## Table of mean nearest-neighbour distance, estimated Vickers hardness, Debye temperature and bulk modulus for crystals of space group C2

Each row gives the mean nearest-neighbour distance, estimated Vickers hardness, Debye temperature and bulk modulus of one of 9 crystals of space group C2, as calculated with MACE-MPA-0 in MACE.

| crystal | mean nearest-neighbour distance (Å) | estimated Vickers hardness (GPa) | elastic Debye temperature (K) | bulk modulus (GPa) |
|---|---|---|---|---|
| Si3Ge5Sn2C10 | 1.9837 | 15.4 | 623.1 | 174.77 |
| SiGe7Sn2C10 | 2.0017 | 14.9 | 584.6 | 179.61 |
| Al2B3As5 | 2.1815 | 6.3 | 393.2 | 83.34 |
| Al2B3Sb5 | 2.3805 | 4.6 | 288.7 | 78.44 |
| Al2Ga2In2SbAs5 | 2.5437 | 4.0 | 262.5 | 58.16 |
| AlGaInSbAs2 | 2.5605 | 3.9 | 254.3 | 55.04 |
| Al2In4Sb3As3 | 2.6068 | 3.2 | 219.6 | 48.39 |
| In4B2Sb3As3 | 2.3732 | 2.9 | 205.8 | 52.89 |
| Ge7Sn5 | 2.6179 | 2.4 | 186.4 | 39.28 |

The two orders, by estimated Vickers hardness and by Debye temperature, are the same throughout. For the 5 crystals that contain antimony, the mean Debye temperature is 246.2 K, against 446.8 K for the others.